Calculations with UPET at the PET-MAD-S 1.6 level yielded the density, mean nearest-neighbour distance and Young's modulus reported below for 13 crystals that contain cadmium.

```
crystal             density (g/cm³)  mean nearest-neighbour distance (Å)  Young's modulus (GPa)
Cd2AsCl (P3m1)                4.738                                2.606                     28
Cd3HgTe2S2 (P3m1)             5.900                                2.628                     31
Mg3Cd4Te6Se (R3m)             4.824                                2.775                     33
Cd3SbAs (Cmme)                6.349                                2.769                     34
Zn2Cd3HgTe6 (P3m1)            6.018                                2.744                     36
ZnCdTe2 (P3m1)                5.659                                2.697                     38
Cd3SbP (Pmm2)                 6.047                                2.737                     44
CaCd3Si (P4/nmm)              5.893                                2.766                     50
Zn3Cd4HgSe8 (Cm)              5.793                                2.528                     51
Cd2SnPb2Se5 (R3m)             7.265                                2.934                     58
CdPb3S4 (R-3m)                7.166                                2.898                     61
Cd2NF (R-3m)                  7.447                                2.377                     73
CdPb3S4 (Pm-3m)               7.071                                2.936                     76
```

The Young's modulus ranges from 28 GPa for Cd2AsCl to 76 GPa for CdPb3S4 (Pm-3m). Across the table, the Young's modulus generally follows the density: where the density is higher, the Young's modulus is usually higher too. Not all pairs follow the trend. For Cd3SbAs, the density is higher than for Zn3Cd4HgSe8 (6.349 g/cm³ against 5.793 g/cm³), while the Young's modulus of Cd3SbAs (34 GPa) is lower than that of Zn3Cd4HgSe8 (51 GPa). Some of these crystals exist only on paper, and calculations of this kind cannot show whether all of them can be made.